### Computed formation energy, mean nearest-neighbour distance and density for crystals of space group P-31m

The table lists 15 crystals of space group P-31m with their formation energy, mean nearest-neighbour distance and density. All values were calculated with SevenNet-l3i5 in SevenNet.

```
crystal      formation energy (eV/atom)  mean nearest-neighbour distance (Å)  density (g/cm³)
Li2HfF6                         -3.5239                                 2.03             4.96
SrSb2O6                         -1.9240                                 2.08             5.24
AlGaCu2O4                       -1.7026                                 1.90             5.55
CaPbSb4O12                      -1.6703                                 2.08             5.86
MgPbSb4O12                      -1.5700                                 2.06             6.14
AlInCu2O4                       -1.5664                                 1.91             5.72
PbSb2O6                         -1.4332                                 2.09             6.60
ZnPbSb4O12                      -1.3994                                 2.06             6.41
SrBi2O6                         -1.3692                                 2.20             6.63
Y6O                             -0.9936                                 2.34             4.84
Sc6O                            -0.9628                                 2.22             3.34
Ta5MoN6                         -0.8573                                 2.22            13.84
Ta5CrN6                         -0.8027                                 2.22            13.51
Zr10AlSi6Sn                     -0.6754                                 2.78             5.97
Ag2Au7                          -0.0266                                 2.92            16.27
```

- In general, a higher formation energy goes with a larger mean nearest-neighbour distance.
- AlInCu2O4 and SrSb2O6 go against this. AlInCu2O4 has a higher formation energy (-1.5664 eV/atom against -1.9240 eV/atom), yet its mean nearest-neighbour distance is smaller (1.91 Å against 2.08 Å).
- AlGaCu2O4 and Li2HfF6 form one more exception. The formation energy is higher for AlGaCu2O4 (-1.7026 eV/atom) than for Li2HfF6 (-3.5239 eV/atom). The mean nearest-neighbour distance, however, is smaller for AlGaCu2O4. It is 1.90 Å, compared with 2.03 Å for Li2HfF6.
- Ag2Au7 has the largest mean nearest-neighbour distance in the table, 2.92 Å. AlGaCu2O4 has the smallest, 1.90 Å.